# Table of Poisson's ratio, Debye temperature, minimum optical phonon frequency and bulk modulus for crystals that contain vanadium

Using UPET with PET-OMat-S, the Poisson's ratio, Debye temperature, minimum optical phonon frequency and bulk modulus were calculated for 12 crystals that contain vanadium. The table shows the results.

| crystal | Poisson's ratio | elastic Debye temperature (K) | min. optical phonon at Γ (cm⁻¹) | bulk modulus (GPa) |
|---|---|---|---|---|
| VCr3B3C (Amm2) | 0.223 | 923.6 | 215.9 | 296.84 |
| NbVP2 (Imm2) | 0.238 | 573.3 | 190.9 | 165.65 |
| HfVWC2 (R3m) | 0.265 | 474.5 | 94.2 | 232.65 |
| V2Se5 (Pbam) | 0.268 | 262.7 | 23.6 | 46.98 |
| TiV2C (Cmcm) | 0.294 | 616.7 | 181.4 | 213.49 |
| VCo4Ge (Pmc2_1) | 0.324 | 440.4 | 70.9 | 193.37 |
| V3Bi3N8 (Pm) | 0.326 | 239.5 | 47.7 | 54.62 |
| Ta4V6SiPb (P-3m1) | 0.330 | 329.8 | 73.0 | 178.43 |
| ScVHg (I4mm) | 0.337 | 245.7 | 108.0 | 90.89 |
| YVPb2O6 (Amm2) | 0.343 | 227.0 | 46.4 | 55.91 |
| HfTa2VO8 (C222) | 0.344 | 377.9 | 72.1 | 153.28 |
| NbV2W (Heusler) | 0.442 | 206.8 | 158.0 | 195.97 |

In most cases, a crystal with a higher Debye temperature has a lower Poisson's ratio. Against this tendency, HfTa2VO8 has a higher Debye temperature than V3Bi3N8 (377.9 K against 239.5 K) and still a higher Poisson's ratio (0.344 against 0.326). The 3 crystals that contain carbon have a mean Poisson's ratio of 0.261. For the others, the mean is 0.328. The Poisson's ratio ranges from 0.223 for VCr3B3C to 0.442 for NbV2W.

Calculations of this kind do not show whether all of these crystals can be made, and some of them exist only on paper.